Calculated values (PET-OMat-S+D3(BJ), UPET) of the basal-plane lattice thermal conductivity at 300 K and mean nearest-neighbour distance are tabulated for 6 crystals that contain tin. Mean atomic masses are taken from the formulas, not from the calculations.

```
crystal  structure  mean atomic mass (u)  basal-plane lattice thermal conductivity at 300 K (W/(m K))  mean nearest-neighbour distance (Å)
ZnSnSb2      I-42d                   107                                                         8.99                               2.6852
CdSnAs2      I-42d                    95                                                         5.80                               2.6366
ZnSnAs2      I-42d                    83                                                        13.99                               2.5029
ZnSnP2       I-42d                    62                                                        39.16                               2.4049
ZnSnN2       I-42d                    53                                                        44.29                               2.0619
SnO2        rutile                    50                                                        31.33                               2.0803
```

Crystals with a larger mean nearest-neighbour distance mostly have a lower basal-plane lattice thermal conductivity at 300 K. ZnSnSb2 and CdSnAs2 run against this. ZnSnSb2 has the larger mean nearest-neighbour distance (2.6852 Å against 2.6366 Å), but its basal-plane lattice thermal conductivity at 300 K, 8.99 W/(m K), is higher than the 5.80 W/(m K) of CdSnAs2. Of all entries, the basal-plane lattice thermal conductivity at 300 K is highest for ZnSnN2, at 44.29 W/(m K), and lowest for CdSnAs2, at 5.80 W/(m K).